The following table gives work function and density of states near the Fermi level for 9 films with (001) faces. The values were obtained from WC calculations performed with Quantum ESPRESSO 7.5. The geometries were not optimised in these runs but taken from relaxations performed with PBE.

| crystal | crystal structure | film | work function (eV) | DOS within 0.2 eV of the Fermi level (states/eV per atom) |
|---|---|---|---|---|
| WO2(001) | P4_2/mnm | 6.8 Å | 4.10 | 0.168 |
| MgNiO2(001) | – | 8 Å, Mg at the surface | 3.37 | 0.213 |
| NiSi(001) | P2_13 | 11.3 Å | 4.77 | 0.366 |
| TaNb2C3(001) | Immm | 19.0 Å | 3.90 | 0.390 |
| TiN(001) | rock salt | 19.1 Å | 3.00 | 0.411 |
| Al2Ga(001) | – | 9 Å, Al at the surface | 4.03 | 0.442 |
| AlGaSn(001) | – | 9 Å, Sn at the surface | 4.11 | 0.514 |
| Ti2N(001) | rutile | 9.1 Å | 3.21 | 0.890 |
| Rh(001) | fcc | 23.0 Å | 5.20 | 1.454 |

Of all entries, the work function is largest for Rh(001), at 5.20 eV, and smallest for TiN(001), at 3.00 eV. For these crystals, density of states near the Fermi level and work function vary largely independently of one another.